# Results for films that contain antimony: electron affinity, band gap and ionisation energy

The table below lists the electron affinity, band gap and ionisation energy of 10 films that contain antimony, as calculated with PBEsol in SIESTA 5.4.2. The crystal structures used here had previously been relaxed with PBE.

```
crystal            crystal structure                    film  electron affinity (eV)  band gap (eV)  ionisation energy (eV)
AuGe2SbTe5(11-20)               P3m1                   8.6 Å                     4.3          0.331                    4.64
Al6Sb2AsP3(100)                   C2                  12.3 Å                     4.3          0.839                    5.10
LaSbTe(100)                   P4/nmm                   8.8 Å                     4.2          0.180                    4.34
Al4Ga2Sb3As3(100)                  –  8 Å, Sb at the surface                     4.0          0.588                    4.55
In3SbAs2(100)                   Imm2                   8.9 Å                     4.0          0.827                    4.78
In5SbAsP3(11-20)                 R3m                   8.7 Å                     3.9          1.025                    4.95
AlGa4SbAs4(100)                 Imm2                   8.3 Å                     3.9          0.847                    4.74
GaInSbAs(11-20)                  R3m                   4.4 Å                     3.7          1.313                    4.97
Ga5SbAs4(11-20)                  R3m                   4.1 Å                     3.6          1.470                    5.11
AlIn2Sb2As(11-20)               P3m1                   4.5 Å                     3.6          1.392                    4.97
```

As a rule, though not without exceptions, the crystals with the larger electron affinity are those with the smaller band gap. The tendency is not followed by Al6Sb2AsP3(100) and Al4Ga2Sb3As3(100). Here Al6Sb2AsP3(100) has the larger electron affinity, 4.3 eV compared with 4.0 eV, while its band gap of 0.839 eV is larger than the value of 0.588 eV for Al4Ga2Sb3As3(100). For the 4 crystals in the table that contain indium, the mean electron affinity amounts to 3.8 eV. The remaining crystals average 4.0 eV.